This table gathers the density, volume per atom, minimum direct gap and formation energy of 9 crystals of space group P3m1 that contain arsenic, all computed at the r2SCAN level with VASP 6.6.1.

| crystal | density (g/cm³) | volume per atom (Å³) | minimum direct gap (eV) | formation energy (eV/atom) |
|---|---|---|---|---|
| Al2BAsP2 | 3.0 | 18.3 | 0.9 | -0.30 |
| Al2InAsP2 | 3.7 | 22.9 | 2.2 | -0.56 |
| BaMg2AsP | 3.7 | 26.0 | 2.1 | -1.14 |
| Al4SbAs3 | 3.9 | 24.5 | 1.0 | -0.50 |
| YAlAs2 | 3.9 | 28.2 | 1.8 | -0.82 |
| Sc4InBAs6 | 4.2 | 24.7 | 0.2 | -0.62 |
| Ga2BAs3 | 5.3 | 19.7 | 0.3 | -0.15 |
| B3SbAs2 | 5.5 | 15.2 | 1.7 | 0.10 |
| B2SbAs | 5.7 | 15.9 | 1.2 | 0.19 |

Crystals with a larger volume per atom tend, on the whole, to have a lower formation energy. The trend fails for Al4SbAs3 against Al2InAsP2: Al4SbAs3 leads in volume per atom (24.5 Å³ against 22.9 Å³), but its formation energy is higher (-0.50 eV/atom against -0.56 eV/atom). The spread in volume per atom is bounded by B3SbAs2, at 15.2 Å³, and YAlAs2, at 28.2 Å³.